### Table of work function and mean nearest-neighbour distance: films that contain nitrogen

We calculated the work function and mean nearest-neighbour distance of 11 films that contain nitrogen with LDA in VASP and give the results in the table.

| crystal | crystal structure | film | work function (eV) | mean nearest-neighbour distance (Å) |
|---|---|---|---|---|
| InAlN2(11-20) | R-3m | 4.6 Å | 4.776 | 2.064 |
| TaWN2(11-20) | P3m1 | 9.0 Å | 4.477 | 1.990 |
| HfNbN2(11-20) | P-3m1 | 6.0 Å | 4.200 | 2.080 |
| RuWN2(11-20) | P3m1 | 8.5 Å | 4.868 | 1.947 |
| WMoN2(100) | Pnnm | 4.9 Å | 4.997 | 2.067 |
| ThN(001) | rock salt | 12.8 Å | 2.213 | 2.481 |
| ZrMo2N3(10-10) | P6_322 | 13.0 Å | 3.506 | 2.125 |
| ScInN2(110) | P4/mmm | 6.8 Å | 4.115 | 2.211 |
| TaNbN2(11-20) | P-6m2 | 5.8 Å | 4.430 | 2.089 |
| CuAsN2(110) | I-42d | 6.4 Å | 5.396 | 1.820 |
| LaLuN2(110) | P4/mmm | 7.5 Å | 2.902 | 2.348 |

The mean nearest-neighbour distance is largest for ThN(001) (2.481 Å) and smallest for CuAsN2(110) (1.820 Å). As a tendency, the crystals with the larger work functions are those with the smaller mean nearest-neighbour distances, with some exceptions. This does not hold for WMoN2(100) against TaWN2(11-20). With 4.997 eV its work function is larger than the 4.477 eV of TaWN2(11-20), but its mean nearest-neighbour distance is larger: 2.067 Å compared with 1.990 Å.